Distance to the site's neighbours, substitution energy and change in volume per atom computed for niobium-doped crystals

We used MACE 0.3.16 with MACE-MPA-0 to calculate the distance to the site's neighbours, substitution energy and change in volume per atom of 10 niobium-doped crystals, and the table summarizes what came out.

| crystal | crystal structure | defect | mean distance to neighbours (Å) | substitution energy (eV) | change in volume (%) |
|---|---|---|---|---|---|
| Si2GeSn3N8 | Pm | Nb-doped, cell of 28 atoms | 1.99 | −1.8 | −0.622 |
| SrTiO3 | cubic perovskite | Nb-doped, cell of 35 atoms | 2.01 | 1.1 | 1.791 |
| ZrO2 | Pca2_1 | Nb-doped, cell of 24 atoms | 2.13 | 2.7 | −1.610 |
| ZrHfTi2N4 | Pmmm | Nb-doped, cell of 32 atoms | 2.24 | 1.2 | −0.808 |
| HfTiN2 | P4/mmm | Nb-doped, cell of 32 atoms | 2.24 | 1.5 | −0.311 |
| TaB2 | P6/mmm | Nb-doped, cell of 24 atoms | 2.45 | −0.2 | 0.732 |
| ScRu | CsCl type | Nb-doped, cell of 32 atoms | 2.72 | −0.7 | −0.315 |
| V3Si | Pm-3n | Nb-doped, cell of 32 atoms | 2.78 | 0.4 | 1.762 |
| Ta | bcc | Nb-doped, cell of 32 atoms | 2.87 | 0.0 | 0.037 |
| Zr2Ti3 | Cm | Nb-doped, cell of 30 atoms | 3.01 | 0.1 | 0.103 |

We see no clear connection between the distance to the site's neighbours and the substitution energy among these crystals. Of all the crystals listed, Nb-doped ZrO2 has the highest substitution energy (2.7 eV) and Nb-doped Si2GeSn3N8 the lowest (−1.8 eV). All defects are taken as neutral, with energies referred to atoms exchanged with the pure elements.